## Formation energy and volume per atom for a set of crystals that contain nitrogen

For 8 crystals that contain nitrogen, the formation energy and volume per atom were calculated with LDA, using Quantum ESPRESSO 7.5, and are given below.

```
crystal            formation energy (eV/atom)  volume per atom (Å³)
TiV3N4 (Pm-3m)                          -1.61                 8.467
Sc5GaN6 (P-3m1)                         -2.02                10.557
Hf5NbN6 (P-3m1)                         -2.13                10.882
HfTa2N3 (P-6)                           -1.73                11.405
TaWN (P3m1)                             -0.69                12.270
In3BN4 (Cm)                             -0.15                12.420
Ta2N (P-31m)                            -1.25                12.759
InN (zinc blende)                       -0.20                15.046
```

Crystals with a larger volume per atom mostly had a higher formation energy as well. Hf5NbN6 and TiV3N4 went against this. With a volume per atom of 10.882 Å³, Hf5NbN6 exceeded TiV3N4, at 8.467 Å³, yet the formation energy of Hf5NbN6 was -2.13 eV/atom and thus lower than the -1.61 eV/atom of TiV3N4.